### Results for films with (11-20) faces: minimum direct gap, electron affinity and ionisation energy

The table below lists the minimum direct gap, electron affinity and ionisation energy of 19 films with (11-20) faces, all of which I calculated with PBEsol in GPAW. The crystal structures used here had already been relaxed with PBE.

| crystal | crystal structure | film | minimum direct gap (eV) | electron affinity (eV) | ionisation energy (eV) |
|---|---|---|---|---|---|
| Si3Ge(11-20) | P3m1 | 3.9 Å, H-capped | 3.3 | 2.6 | 5.489 |
| SiC(11-20) | wurtzite | 7.7 Å, H-capped | 2.9 | 2.2 | 5.135 |
| ZnS(11-20) | wurtzite | 5.8 Å | 2.7 | 3.6 | 6.283 |
| Ga2PN(11-20) | P3m1 | 3.6 Å | 2.3 | 3.2 | 5.417 |
| RbLuSe2(11-20) | R-3m | 8.3 Å | 2.1 | 2.4 | 4.473 |
| Ga2AsP(11-20) | – | 8 Å, As at the surface | 1.8 | 3.8 | 5.354 |
| SrPbTe2(11-20) | R-3m | 9.4 Å | 1.7 | 3.1 | 4.657 |
| AlGa2SbP2(11-20) | P3m1 | 4.1 Å | 1.7 | 3.8 | 5.463 |
| GaAlP2(11-20) | R3m | 7.8 Å | 1.7 | 4.3 | 5.611 |
| HgZnTe2(11-20) | P3m1 | 6.8 Å | 1.4 | 4.0 | 5.401 |
| Al2GaSb3(11-20) | P3m1 | 8.8 Å | 1.2 | 3.9 | 4.663 |
| GaBSb2(11-20) | R3m | 4.0 Å | 1.1 | 3.9 | 4.916 |
| Al2SbAs(11-20) | R3m | 10.6 Å | 1.0 | 4.4 | 4.886 |
| GaInSb2(11-20) | P3m1 | 9.1 Å | 1.0 | 3.9 | 4.826 |
| ZnCdO2(11-20) | P3m1 | 6.9 Å | 0.9 | 5.0 | 5.922 |
| AlInP2(11-20) | R3m | 6.1 Å | 0.6 | 4.9 | 5.474 |
| AlGaAsN(11-20) | P3m1 | 7.2 Å | 0.5 | 4.6 | 5.072 |
| Bi(11-20) | R-3m | 6.9 Å | 0.4 | 4.1 | 4.324 |
| BiSb(11-20) | – | 9 Å, Sb at the surface | 0.4 | 4.1 | 4.268 |

In general I found that a larger minimum direct gap goes together with a smaller electron affinity, but not in every case. For GaAlP2(11-20) and GaInSb2(11-20), the relation is reversed. The minimum direct gap of GaAlP2(11-20) is larger (1.7 eV against 1.0 eV), but its electron affinity is larger (4.3 eV against 3.9 eV).